### Table of distance to the site's neighbours and change in volume per atom for point defects in crystals that contain gallium

The table below lists distance to the site's neighbours and change in volume per atom for 10 point defects in crystals that contain gallium, all calculated with PBE+D3(BJ) in SIESTA.

| crystal | crystal structure | defect | mean distance to neighbours (Å) | change in volume (%) |
|---|---|---|---|---|
| AlGa2As3 | P3m1 | 4.17% Bi | 2.6479 | 1.5 |
| GaInTe2 | P-6m2 | 25% Pb | 3.0759 | 1.3 |
| Ga4Te2SeS | P3m1 | 6.25% Sn | 2.7967 | 1.3 |
| GaInAs2 | R3m | 25% Sn, +0.8% biaxial strain in the (0001) plane | 2.6900 | 1.2 |
| GaInCu2Se4 | I-4 | Cd-doped, cell of 32 atoms | 2.6346 | 1.0 |
| Ga2Se3 | Cc | 8.33% Si | 2.4609 | 0.6 |
| Ga2In2TeSe3 | P3m1 | 8.33% Cl | 2.7370 | 0.4 |
| Ga3As2P | Cm | Ge-doped, cell of 24 atoms | 2.4494 | 0.2 |
| Ga3BiAs2 | Cm | 12.5% Ge | 2.4499 | 0.0 |
| AlGa3Sb4 | P-43m | 25% Ge | 2.4896 | −5.0 |

- Of the crystals listed, GaInTe2 with 25% Pb has the largest distance to the site's neighbours, 3.0759 Å, and Ge-doped Ga3As2P the smallest, 2.4494 Å.
- In most cases, a crystal whose distance to the site's neighbours is larger also has a larger change in volume per atom.
- Compared with AlGa2As3 with 4.17% Bi, Ga2In2TeSe3 with 8.33% Cl has a larger distance to the site's neighbours, 2.7370 Å against 2.6479 Å. Even so, its change in volume per atom of 0.4 % is smaller than that of AlGa2As3 with 4.17% Bi, 1.5 %.